Calculations with optB88-vdW in SIESTA 5.4.2 yield the density and volume per atom for 11 crystals that contain silicon. These values make up the table. Unlike the other columns, the mean atomic mass requires no calculation beyond the formula.

| crystal | mean atomic mass (u) | density (g/cm³) | volume per atom (Å³) |
|---|---|---|---|
| LiSi2N3 (Cmc2_1) | 17.52 | 2.916 | 9.98 |
| FeSi (CsCl type) | 41.97 | 6.511 | 10.70 |
| VCoSi2 (Pmmm) | 41.51 | 5.705 | 12.08 |
| Si5C3 (P-43m) | 22.06 | 2.806 | 13.05 |
| CoNiPdSi6 (Imm2) | 43.62 | 5.005 | 14.47 |
| TiPdSi2 (P2_1/m) | 52.61 | 5.654 | 15.45 |
| HfTa3Si8 (Amm2) | 78.83 | 8.308 | 15.76 |
| LaIr3Si2 (P6/mmm) | 128.62 | 12.382 | 17.25 |
| Si3P4 (P6_3/m) | 29.74 | 2.200 | 22.44 |
| ZnCu2SiTe4 (I-42m) | 91.37 | 5.390 | 28.15 |
| SiSn (zinc blende) | 73.40 | 4.267 | 28.56 |

Of all crystals in the table, SiSn has the largest volume per atom, at 28.56 Å³. The smallest volume per atom belongs to LiSi2N3, at 9.98 Å³. Where the volume per atom is larger, the mean atomic mass is usually higher too. Compare Si3P4 with CoNiPdSi6. The volume per atom is 22.44 Å³ for Si3P4 and 14.47 Å³ for CoNiPdSi6. The mean atomic mass, however, is 29.74 u for Si3P4 and 43.62 u for CoNiPdSi6, so it is lower for Si3P4. The tendency also fails for SiSn and LaIr3Si2. The volume per atom is larger for SiSn (28.56 Å³) than for LaIr3Si2 (17.25 Å³). The mean atomic mass, by contrast, is lower for SiSn (73.40 u) than for LaIr3Si2 (128.62 u).